Table of maximum shift of a host atom and maximum gap near the Fermi level: sulfur interstitials

Listed below are 13 sulfur interstitials with their maximum shift of a host atom and maximum gap near the Fermi level. All values were calculated with GFN1-xTB, using tblite.

| crystal | crystal structure | defect | max. shift of a host atom (Å) | max. gap near the Fermi level (eV) |
|---|---|---|---|---|
| W2Mo2Se7S | P3m1 | S interstitial, cell of 37 atoms | 1.45 | 0.3 |
| TiS2 | Fd-3m | S interstitial, cell of 25 atoms | 1.10 | 0.4 |
| Mo2SeS3 | P3m1 | S interstitial, cell of 25 atoms | 0.72 | 0.5 |
| MoSeS | P6_3mc | S interstitial, +1.5% biaxial strain in the (0001) plane, cell of 25 atoms | 1.14 | 0.6 |
| W4Se7S | P3m1 | S interstitial, cell of 37 atoms | 1.50 | 0.6 |
| W2Se3S | Pmn2_1 | S interstitial, cell of 25 atoms | 1.53 | 0.6 |
| WMoS4 | P-6m2 | S interstitial, cell of 25 atoms | 0.80 | 0.7 |
| WMo3S8 | Imm2 | S interstitial, cell of 25 atoms | 0.80 | 0.8 |
| WSeS | P-6m2 | S interstitial, cell of 37 atoms | 1.55 | 0.8 |
| WMoSe2S2 | P-6m2 | S interstitial, cell of 25 atoms | 0.65 | 0.8 |
| W2SeS3 | P3m1 | S interstitial, cell of 25 atoms | 0.74 | 0.9 |
| WS2 | P6_3/mmc | S interstitial, cell of 25 atoms | 0.79 | 1.1 |
| W4SeS7 | P3m1 | S interstitial, cell of 49 atoms | 1.52 | 1.1 |

In this set, the maximum shift of a host atom does not follow the maximum gap near the Fermi level in any clear way. Mean maximum gap near the Fermi level: 0.8 eV for the 10 crystals that contain tungsten, 0.5 eV for the rest.